**Comparison of minimum direct gaps across crystals of the NiAs type**

The table below lists the minimum direct gaps of 8 crystals of the NiAs type, as calculated with G0W0@PBE in VASP. The calculations were performed on structures previously relaxed with PBEsol. The mean atomic mass is included for reference. It is fixed by the formula and does not come from the calculations.

```
crystal  mean atomic mass (u)  minimum direct gap (eV)
MgTe                    75.95                     3.02
BaO                     76.66                     3.62
AlN                     20.49                     6.77
MgSe                    51.64                     3.75
BeS                     20.54                     4.44
BaS                     84.70                     3.72
CdS                     72.23                     1.44
SrO                     51.81                     4.53
```

A tendency can be seen in the table: where the minimum direct gap is larger, the mean atomic mass is usually lower. The trend does not hold for BaS and CdS: although BaS has the larger minimum direct gap of the two (3.72 eV against 1.44 eV), its mean atomic mass of 84.70 u is higher than the 72.23 u of CdS. Although the minimum direct gap is almost equal for MgSe (3.75 eV) and BaS (3.72 eV), a clear difference in mean atomic mass is found, 51.64 u compared with 84.70 u.